For 16 crystals of space group P-6m2 that contain nitrogen, the elastic constant C44 and elastic constant C33 come from calculations with PET-OMAD-S in UPET 0.3.1. The table collects them.

```
crystal,C44 (GPa),C33 (GPa)
Sc2CuSnN4,49.8,155
Sc2CuGeN4,50.4,184
AlGaPN,54.2,189
Sc2CuSiN4,56.0,226
Ga2CuSiN4,62.9,288
ZnSiN2,134.6,324
HfGeN2,43.5,336
Zr3MoN4,121.9,412
Zr3WN4,138.2,420
Zr3HfN4,138.9,453
ZrHfNb2N4,127.6,456
Sc2TaNbN4,148.2,484
HfNbV2N4,134.4,555
VMo3N4,141.7,640
Ta2NbCN2,163.2,661
TiNb2N3,147.2,663
```

- Of all crystals in the table, Ta2NbCN2 has the highest elastic constant C44 and HfGeN2 the lowest.
- The elastic constant C44 and the elastic constant C33 tend to rise together. A higher elastic constant C44 usually comes with a higher elastic constant C33.
- AlGaPN and HfGeN2 go against this. AlGaPN has a higher elastic constant C44 (54.2 GPa against 43.5 GPa), yet its elastic constant C33 is lower (189 GPa against 336 GPa).
- ZnSiN2 and HfNbV2N4 are close in elastic constant C44, at 134.6 GPa and 134.4 GPa. In elastic constant C33 they are far apart, at 324 GPa and 555 GPa.
- The mean elastic constant C44 is 54.8 GPa for the 4 crystals that contain copper, and 124.5 GPa for the others.
- Only one element differs along Sc2CuSiN4 56.0 GPa, Sc2CuGeN4 50.4 GPa, Sc2CuSnN4 49.8 GPa, each time one row further down the group. Each step lowers the elastic constant C44.